## The volume per atom, density and formation energy of crystals that contain magnesium

The table below lists the volume per atom, density and formation energy of 10 crystals that contain magnesium, calculated with SevenNet-l3i5 in SevenNet. The mean atomic mass in the table is not a calculated result but follows directly from the chemical formula.

\begin{tabular}{lrrrrr}
\hline
crystal & structure & volume per atom (Å³) & density (g/cm³) & formation energy (eV/atom) & mean atomic mass (u) \\
\hline
MgCdTe2 & P3m1 & 35.5 & 4.6 & -0.673 & 97.98 \\
MgHgSe2 & R3m & 29.0 & 5.5 & -0.703 & 95.71 \\
Mg6Se5S & R3 & 26.3 & 3.0 & -1.277 & 47.73 \\
MgHg2S3 & P3m1 & 25.8 & 5.6 & -0.547 & 86.94 \\
LaMg2PO2 & I4/mmm & 16.7 & 4.2 & -2.070 & 41.75 \\
La2MgO4 & I4/mmm & 13.8 & 6.3 & -3.159 & 52.30 \\
MgTiSnO5 & Cmc2\_1 & 12.6 & 4.5 & -2.413 & 33.86 \\
Mg4SnPbO8 & F-43m & 12.0 & 5.4 & -2.058 & 39.37 \\
NaMgF3 & Cmcm & 11.4 & 3.0 & -3.248 & 20.86 \\
MgO & R-3m & 9.7 & 3.4 & -2.645 & 20.15 \\
\hline
\end{tabular}

Crystals with a larger volume per atom tend to have a higher mean atomic mass as well. One counterexample is Mg6Se5S, whose volume per atom of 26.3 Å³ is larger than that of MgHg2S3 (25.8 Å³). Its mean atomic mass of 47.73 u is nevertheless lower than the 86.94 u found for MgHg2S3.